We calculate the mean nearest-neighbour distance and density of 8 crystals that contain phosphorus with PET-MAD-S 1.6, using UPET 0.3.1, and collect the results below.

| crystal | structure | mean nearest-neighbour distance (Å) | density (g/cm³) |
|---|---|---|---|
| YP2 | P6/mmm | 2.62 | 4.5 |
| Ca12AsP3N4 | Pm | 2.51 | 2.8 |
| Al3GaSb2AsP | Pm | 2.48 | 4.1 |
| Al8As5P3 | Cm | 2.41 | 3.2 |
| MgSiP2 | I-42d | 2.33 | 2.3 |
| CoP3 | Im-3 | 2.23 | 4.4 |
| CuPN2 | I-42d | 1.76 | 5.3 |
| GaPO4 | C222_1 | 1.58 | 3.3 |

Across the table, the mean nearest-neighbour distance and the density vary without a clear connection.